Crystals that contain silicon: mean nearest-neighbour distance and formation energy

Values: mean nearest-neighbour distance and formation energy of 17 crystals that contain silicon, obtained from SevenNet-l3i5 calculations run in SevenNet.

```
crystal       structure  mean nearest-neighbour distance (Å)  formation energy (eV/atom)
HfVNiPt5Si8          Pm                                2.427                       -0.62
NbW3Si6Ge2         C2/m                                2.643                       -0.29
Y2Si2S7            C2/m                                2.238                       -1.17
TaVSiC              R3m                                2.211                       -0.53
CoNi2Si6           Immm                                2.323                       -0.42
Zn4Si3GeAs8          C2                                2.398                       -0.16
Ir2Si3            P-3m1                                2.441                       -0.49
Hf5AlSiC3           R3m                                2.399                       -0.84
Cu2SiO4        I4_1/amd                                1.739                       -1.40
Zr3Cu2Pd2Si2       Amm2                                2.559                       -0.72
VSi2               Fddd                                2.482                       -0.50
VSi2C3             P3m1                                1.882                       -0.10
TiCoNiSi6          Imm2                                2.366                       -0.38
ScNbSi4            Amm2                                2.567                       -0.54
Ni4SiGe3             Pm                                2.345                       -0.36
HfSiGe2O8          P2/m                                1.884                       -2.27
FeCo2Si6          P-3m1                                2.311                       -0.48
```

At the extremes of formation energy stand VSi2C3 with -0.10 eV/atom and HfSiGe2O8 with -2.27 eV/atom. The mean nearest-neighbour distance does not follow the formation energy in any clear way here. For the 3 crystals that contain hafnium, the formation energy averages -1.24 eV/atom. For the others it averages -0.54 eV/atom.